# Table of volume per atom and density for crystals of space group P3m1

The table lists the volume per atom and density of 14 crystals of space group P3m1, calculated with LDA in VASP.

```
crystal       volume per atom (Å³)  density (g/cm³)
HfTaCrN3                       9.8           12.752
TaMoCN                        10.4           12.148
Hf2Nb3VN6                     10.3           10.385
WSiC2                         11.3            8.680
GaIn2N3                       13.8            6.870
ScAuSeS                       22.6            6.487
Al3In3Sb2N4                   17.4            5.763
In4Te2SeS                     30.0            5.707
Al3Ga5Sb3As5                  24.4            4.967
ZnCd3S4                       22.7            4.862
ZnSiAs2                       21.1            4.784
AlB2As3                       16.1            4.696
Al3Sb3As5P                    26.3            4.489
Si2GeC                        14.9            3.926
```

The density and the volume per atom tend to move in opposite directions: a higher density usually comes with a smaller volume per atom. The tendency does not hold for In4Te2SeS and Si2GeC. Although In4Te2SeS has a higher density (5.707 g/cm³ against 3.926 g/cm³), its volume per atom of 30.0 Å³ is larger than the 14.9 Å³ of Si2GeC.

Density is mean atomic mass over volume per atom. For In4Te2SeS the volume per atom is larger than for Si2GeC, but the mean atomic mass of 103.19 u against 35.20 u is higher by more, so In4Te2SeS is denser. The density hardly separates Al3In3Sb2N4 (5.763 g/cm³) from In4Te2SeS (5.707 g/cm³). Their volumes per atom, 17.4 Å³ and 30.0 Å³, are clearly apart.